**Calculated density and mean nearest-neighbour distance for crystals that contain bromine**

For 9 crystals that contain bromine we have calculated the density and mean nearest-neighbour distance with PET-OMat-S, and the runs were done in UPET 0.3.1. The results are tabulated below. The mean atomic mass is not a calculated result. It follows directly from the formula.

```
crystal        structure  density (g/cm³)  mean nearest-neighbour distance (Å)  mean atomic mass (u)
Cs2Pb2I3Br3         Pmmm              4.5                                 3.32                130.06
BaBr2              P-62m              4.7                                 3.35                 99.05
LaBr3             P6_3/m              4.9                                 3.11                 94.66
W2Pb6Br3ClO10       Amm2              7.7                                 2.29                 93.00
Ca2BiBr            P-6m2              4.4                                 3.21                 92.26
Ca2I3Br             C2/m              3.7                                 3.04                 90.13
KGaBr3               R3c              3.7                                 2.87                 69.71
SrBrF             P4/nmm              4.5                                 2.78                 62.17
Cs2Li2BrCl3        P-4m2              3.1                                 2.72                 58.24
```

By and large, the mean atomic mass rises with the mean nearest-neighbour distance. Crystals whose mean nearest-neighbour distance is larger tend to have a mean atomic mass that is higher. KGaBr3 goes against this: its mean nearest-neighbour distance is larger than that of W2Pb6Br3ClO10 (2.87 Å against 2.29 Å), yet its mean atomic mass is lower (69.71 u against 93.00 u). Mean nearest-neighbour distance hardly separates Cs2Pb2I3Br3 from BaBr2 (3.32 Å and 3.35 Å), whereas mean atomic mass does so clearly (130.06 u and 99.05 u).